Calculated Young's modulus, transverse speed of sound, elastic constant C12 and mean nearest-neighbour distance for a set of crystals that contain tellurium

Here are the calculated Young's modulus, transverse speed of sound, elastic constant C12 and mean nearest-neighbour distance for 12 crystals that contain tellurium, obtained with SevenNet-l3i5 in SevenNet.

```
crystal             Young's modulus (GPa)  transverse speed of sound (km/s)  C12 (GPa)  mean nearest-neighbour distance (Å)
TaCuAg2Te4 (P-42m)                  21.14                             1.159       9.90                                2.661
LiInTe2 (R-3m)                      33.74                             1.508      23.92                                3.027
GaCdBiTe (R3m)                      32.12                             1.392      28.01                                2.782
Eu2TeS (P4/mmm)                     59.62                             1.972      31.84                                3.135
MoTeBr (F-43m)                      41.96                             1.558      32.91                                2.723
Cd4Te2SeS (P3m1)                    33.37                             1.528      33.02                                2.709
CdHgTeS (P3m1)                      28.73                             1.296      33.03                                2.645
Be3CdTe4 (P-43m)                    56.14                             2.058      34.32                                2.544
MgMn2Te3 (P-3m1)                    38.37                             1.590      37.46                                2.915
Cd4TeSeS2 (P3m1)                    36.61                             1.627      38.22                                2.623
CrCoTe2 (P-3m1)                     82.99                             2.014      59.87                                2.696
ThTeO (P4/nmm)                      91.35                             1.937      67.10                                2.723
```

In most cases, the crystal with the higher Young's modulus also has the higher transverse speed of sound. ThTeO and Be3CdTe4 go against this. The Young's modulus of ThTeO is higher (91.35 GPa against 56.14 GPa), but its transverse speed of sound is lower (1.937 km/s against 2.058 km/s). ThTeO has the highest Young's modulus in the table (91.35 GPa). The lowest Young's modulus belongs to TaCuAg2Te4 (21.14 GPa).